I calculated the maximum zone-centre phonon frequency without LO shift and formation energy of 11 crystals that contain chromium with SevenNet-0, using SevenNet, and the values are collected below.

| crystal | structure | max. phonon at Γ, no LO shift (cm⁻¹) | formation energy (eV/atom) |
|---|---|---|---|
| CrAu3 | Cu3Au type | 103.8 | 0.0625 |
| MnCr2Sb3 | P-3m1 | 251.3 | 0.0023 |
| Cr2PCl | P-4m2 | 394.7 | -0.0307 |
| CrMo2N | P6_3/mmc | 398.4 | -0.1753 |
| Zr3CrN4 | Pm-3m | 409.9 | -1.3076 |
| Nb2CrCN2 | Imm2 | 562.2 | -0.6331 |
| CrW2MoN4 | P-3m1 | 575.1 | -0.4030 |
| Cr3GaN | Pm-3m | 611.4 | -0.3624 |
| CrWMo2N4 | P-3m1 | 613.7 | -0.4215 |
| Ti2Cr2SiC3 | P3m1 | 685.1 | -0.4748 |
| TiCrC2 | R-3m | 771.0 | -0.4477 |

Broadly, the formation energy falls as the maximum zone-centre phonon frequency without LO shift rises across the table, though not in every case. CrWMo2N4 and Zr3CrN4 go against this. CrWMo2N4 has the higher maximum zone-centre phonon frequency without LO shift of the two (613.7 cm⁻¹ against 409.9 cm⁻¹), but its formation energy of -0.4215 eV/atom is higher than the -1.3076 eV/atom of Zr3CrN4. The highest maximum zone-centre phonon frequency without LO shift I found is that of TiCrC2 (771.0 cm⁻¹). The lowest maximum zone-centre phonon frequency without LO shift is that of CrAu3 (103.8 cm⁻¹).

Calculations of this kind leave open whether all of these crystals can be made. Some have only been proposed on paper.